Table of band gaps for crystals of space group R-3m

For 7 crystals of space group R-3m I give here the band gaps. The values come from my own calculations with WC, run in FLEUR MaX-R8.1. The structures used here had been relaxed beforehand with r2SCAN, not with the method of the calculations themselves. Unlike the other columns, the mean atomic mass comes from the formula and not from any calculation.

```
crystal,mean atomic mass (u),band gap (eV)
MgCN2,16.08,0.53
SiGe5N8,35.95,2.13
TiNiSi4,36.48,0.00
ZrNiSi4,43.71,0.00
ZrHfO4,55.62,3.39
HfNiSi4,58.25,0.00
Sr2TeSe,95.45,1.72
```

In this table the band gap and the mean atomic mass show no clear relation.